We calculated the change in volume per atom and distance to the site's neighbours of 14 point defects in crystals that contain carbon with r2SCAN, using VASP. The table collects the results.

```
crystal	crystal structure	defect	change in volume (%)	mean distance to neighbours (Å)
Hf2SnC	P6_3/mmc	25% N	-1.1	2.267
Si4SnC5	I-4m2	N-doped, cell of 50 atoms	-0.5	1.935
Si2Ge2C	R3m	Bi-doped, cell of 30 atoms	2.5	2.632
Si2C3	I-4m2	16.7% B	3.8	2.003
Hf2TiC3	P-3m1	Zr-doped, cell of 24 atoms	2.1	2.295
Si6SnC7	R3m	4.76% B	0.5	2.043
Hf2CN	P4/mmm	H-doped, cell of 32 atoms	0.3	2.375
SiC	R3m	3.57% Se	1.2	2.049
YC2	I4/mmm	Zr-doped, cell of 24 atoms	-2.5	2.540
HfTi2CN2	P3m1	W-doped, cell of 24 atoms	-1.4	2.207
SnC	zinc blende	25% N	1.1	2.205
Si7SnC8	F-43m	3.12% As	2.2	2.251
TaNb2CN2	P3m1	25% Bi	9.4	2.788
HfTi3C2N2	Pm	Nb-doped, cell of 32 atoms	0.8	2.184
```

Between the change in volume per atom and the distance to the site's neighbours there is no clear pattern here.